Calculated minimum direct gap and formation energy for crystals that contain cadmium

The table below lists 8 crystals that contain cadmium. For each crystal it gives the minimum direct gap and formation energy. All values were calculated with PBE+D3 in GPAW 26.7.0.

| crystal | minimum direct gap (eV) | formation energy (eV/atom) |
|---|---|---|
| BeCd2Te3 (P3m1) | 1.157 | −0.3141 |
| MgCd2Te3 (P3m1) | 1.143 | −0.5657 |
| CdS (NiAs type) | 0.658 | −0.5795 |
| Be2CdHgS4 (P3m1) | 1.186 | −0.6589 |
| CdHgI4 (P-4m2) | 1.562 | −0.6934 |
| CdS (zinc blende) | 1.113 | −0.7289 |
| CdIBr (P3m1) | 2.182 | −0.9342 |
| Ca2CdHgS4 (P3m1) | 0.993 | −1.1942 |

Sorting the crystals by formation energy does not sort them by minimum direct gap. No clear link between the two appears here. Which crystal has the largest minimum direct gap? The answer is CdIBr, with 2.182 eV. The smallest minimum direct gap is found for CdS (NiAs type), with 0.658 eV.